### Crystals of space group P-3m1 compared by mean nearest-neighbour distance and formation energy

Using r2SCAN in GPAW, mean nearest-neighbour distance and formation energy were calculated for 6 crystals of space group P-3m1, and the table gives the results.

| crystal | mean nearest-neighbour distance (Å) | formation energy (eV/atom) |
|---|---|---|
| Ru2SiGe | 2.519 | -0.42 |
| Ta2Nb4C3 | 2.193 | -0.66 |
| Ta2MoC3 | 2.210 | -0.45 |
| NaCu4Se4 | 2.457 | -0.39 |
| ScGaCu2O4 | 1.898 | -2.02 |
| HfCrN2 | 2.176 | -1.09 |

The formation energy and the mean nearest-neighbour distance tend to rise together: a crystal whose formation energy is higher usually has a larger mean nearest-neighbour distance. Against the trend, the mean nearest-neighbour distance of NaCu4Se4 (2.457 Å) is smaller than that of Ru2SiGe (2.519 Å), even though the formation energy of NaCu4Se4 is higher, -0.39 eV/atom against -0.42 eV/atom.